Table: formation energy and mean nearest-neighbour distance of crystals that contain thallium

This table gives calculated values of the formation energy and mean nearest-neighbour distance for 7 crystals that contain thallium. All calculations were carried out with LDA in CP2K.

| crystal | formation energy (eV/atom) | mean nearest-neighbour distance (Å) |
|---|---|---|
| LaTlHg2 (Heusler) | -0.514 | 3.1920 |
| Tl3Br2Cl (P-6m2) | -1.021 | 3.1784 |
| Cs2Tl2Br3Cl3 (Fmm2) | -1.474 | 2.9099 |
| NaTlSe2 (R-3m) | -0.527 | 2.8613 |
| GaTlTeSe (P-6m2) | -0.245 | 2.6174 |
| GaTlS2 (P3m1) | -0.453 | 2.4543 |
| GaTlAsP (Pmm2) | -0.066 | 2.4504 |

Crystals with a higher formation energy tend to have a smaller mean nearest-neighbour distance, although the trend is not perfect. LaTlHg2 and Cs2Tl2Br3Cl3 go against this tendency. The formation energy is higher for LaTlHg2 (-0.514 eV/atom) than for Cs2Tl2Br3Cl3 (-1.474 eV/atom), whereas the mean nearest-neighbour distance of LaTlHg2, 3.1920 Å, is larger than that of Cs2Tl2Br3Cl3, 2.9099 Å. The largest mean nearest-neighbour distance here is that of LaTlHg2, 3.1920 Å, and the smallest is found for GaTlAsP, 2.4504 Å.